**Calculated bulk modulus and maximum zone-centre phonon frequency without LO shift of crystals of space group R3m**

The table lists 14 crystals of space group R3m together with their bulk modulus and maximum zone-centre phonon frequency without LO shift. All values were calculated with PBEsol in the unnamed plane-wave code.

```
crystal,bulk modulus (GPa),"max. phonon at Γ, no LO shift (cm⁻¹)"
Ti7NbC4,148.19,728
NbRuCN,270.16,753
AlGa3InSb5,49.45,315
InBPN,136.07,953
Al5SbAsP3,74.53,443
Zn5Te4Se,52.42,220
CdHgTeS,47.57,257
In4SbAs2P,53.45,303
Si3Sn,73.68,465
MoGeC2,198.20,661
AlIn3Sb3P,49.43,352
Mg2Cd2TeSe3,46.04,314
ZnGaIn3CdO8,148.93,634
Zn3CdSe2S2,66.49,331
```

There is a general trend between the maximum zone-centre phonon frequency without LO shift and the bulk modulus. It is not strict, but a higher maximum zone-centre phonon frequency without LO shift mostly means a higher bulk modulus. InBPN and MoGeC2 run against this tendency. Although InBPN has the higher maximum zone-centre phonon frequency without LO shift (953 cm⁻¹, compared with 661 cm⁻¹ for MoGeC2), its bulk modulus of 136.07 GPa is lower than the 198.20 GPa of MoGeC2. Likewise, AlIn3Sb3P does not follow the tendency when set beside In4SbAs2P. Its maximum zone-centre phonon frequency without LO shift of 352 cm⁻¹ is higher than the 303 cm⁻¹ of In4SbAs2P. Its bulk modulus of 49.43 GPa is nevertheless lower than the 53.45 GPa of In4SbAs2P. The highest bulk modulus in the table belongs to NbRuCN, at 270.16 GPa. The lowest belongs to Mg2Cd2TeSe3, at 46.04 GPa.